Crystals of the CsCl type: lattice parameter a and density of states near the Fermi level

This table holds calculated lattice parameter a and density of states near the Fermi level for 7 crystals of the CsCl type. The method is BLYP, the program SIESTA 5.4.2.

```
crystal,a (Å),DOS within 0.2 eV of the Fermi level (states/eV per atom)
LiMg,3.446,0.4
YAu,3.621,0.6
BaZn,4.064,0.7
BaLi,4.382,1.2
TiPt,3.224,1.6
YCu,3.492,0.6
YMg,3.823,1.3
```

The density of states near the Fermi level ranges from 0.4 states/eV per atom for LiMg to 1.6 states/eV per atom for TiPt. Across this table, density of states near the Fermi level and lattice parameter a are not clearly related.